# A table of point defects in crystals that contain indium with their maximum gap near the Fermi level and outward shift of the neighbours

For 12 point defects in crystals that contain indium, the table gives the maximum gap near the Fermi level and outward shift of the neighbours. These are calculated values, obtained with PBEsol in VASP.

| crystal | crystal structure | defect | max. gap near the Fermi level (eV) | mean outward shift of neighbours (Å) |
|---|---|---|---|---|
| Al3InO6 | R-3 | In-on-Al antisite (site 2 of 2), cell of 30 atoms | 3.341 | 0.17 |
| ScInO3 | R32 | Sc-on-In antisite, cell of 40 atoms | 3.016 | -0.05 |
| Al3InN4 | Pm-3m | Al-on-In antisite, cell of 32 atoms | 2.109 | -0.12 |
| AlGaInN3 | Imm2 | N vacancy (next to 2 Ga and 2 In), cell of 29 atoms | 1.948 | -0.05 |
| MgGaInO4 | R3m | Mg vacancy, cell of 27 atoms | 1.690 | 0.13 |
| YSc4In2N7 | Cm | Sc vacancy (site 4 of 4), cell of 27 atoms | 1.273 | 0.18 |
| GaIn2P3 | I-4m2 | Ga-on-In antisite, −1% biaxial strain in the (001) plane, cell of 30 atoms | 0.784 | -0.14 |
| Al5In3N8 | P3m1 | N vacancy (site 2 of 8), cell of 47 atoms | 0.706 | -0.12 |
| Al3In2As4P | Imm2 | As vacancy (site 1 of 4), cell of 29 atoms | 0.682 | -0.17 |
| Al3InSb4 | Amm2 | In vacancy, cell of 31 atoms | 0.579 | -0.44 |
| AlGaIn2N4 | Pc | In vacancy (site 2 of 2), cell of 31 atoms | 0.544 | 0.44 |
| Al2InBP4 | Cm | Al-on-B antisite, cell of 32 atoms | 0.491 | 0.25 |

In this table, the maximum gap near the Fermi level and the outward shift of the neighbours show no clear relation to each other. The mean maximum gap near the Fermi level is 2.682 eV for the 3 crystals that contain oxygen and 1.013 eV for all the others. Of all the crystals in the table, the In-on-Al antisite in Al3InO6 has the largest maximum gap near the Fermi level, 3.341 eV, and the Al-on-B antisite in Al2InBP4 the smallest, 0.491 eV.